The table holds calculated formation energy, mean nearest-neighbour distance and density. It covers 11 crystals of the CsCl type. The calculations used PET-MAD-S 1.6 in UPET. Unlike the other columns, the mean atomic mass follows from the formula.

<table>
<tr><th>crystal</th><th>formation energy (eV/atom)</th><th>mean nearest-neighbour distance (Å)</th><th>density (g/cm³)</th><th>mean atomic mass (u)</th></tr>
<tr><td>KBr</td><td>−2.05</td><td>3.4510</td><td>3.1</td><td>60</td></tr>
<tr><td>InS</td><td>−0.24</td><td>2.9889</td><td>5.9</td><td>73</td></tr>
<tr><td>GeSe</td><td>0.30</td><td>3.0105</td><td>6.0</td><td>76</td></tr>
<tr><td>ZrCu</td><td>−0.10</td><td>2.8190</td><td>7.5</td><td>77</td></tr>
<tr><td>RbBr</td><td>−2.08</td><td>3.5844</td><td>3.9</td><td>83</td></tr>
<tr><td>InSe</td><td>−0.21</td><td>3.1182</td><td>6.9</td><td>97</td></tr>
<tr><td>SrLa</td><td>0.15</td><td>3.7934</td><td>4.5</td><td>113</td></tr>
<tr><td>TiTa</td><td>0.09</td><td>2.8313</td><td>10.9</td><td>114</td></tr>
<tr><td>InTe</td><td>−0.12</td><td>3.3314</td><td>7.1</td><td>121</td></tr>
<tr><td>TaNb</td><td>−0.01</td><td>2.8703</td><td>12.5</td><td>137</td></tr>
<tr><td>CdAu</td><td>−0.20</td><td>2.9030</td><td>13.6</td><td>155</td></tr>
</table>

As a rule, the mean nearest-neighbour distance is smaller where the density is higher. The rule is not strict. Not every pair fits. For InTe the density is 7.1 g/cm³ and the mean nearest-neighbour distance is 3.3314 Å. For InS they are 5.9 g/cm³ and 2.9889 Å. The mean nearest-neighbour distance of InTe is larger, although its density is higher. The mean nearest-neighbour distance is largest for SrLa, 3.7934 Å, and smallest for ZrCu, 2.8190 Å. Series: InS 2.9889 Å, InSe 3.1182 Å, InTe 3.3314 Å. One element is replaced by the next one down its group. Each time the mean nearest-neighbour distance grows.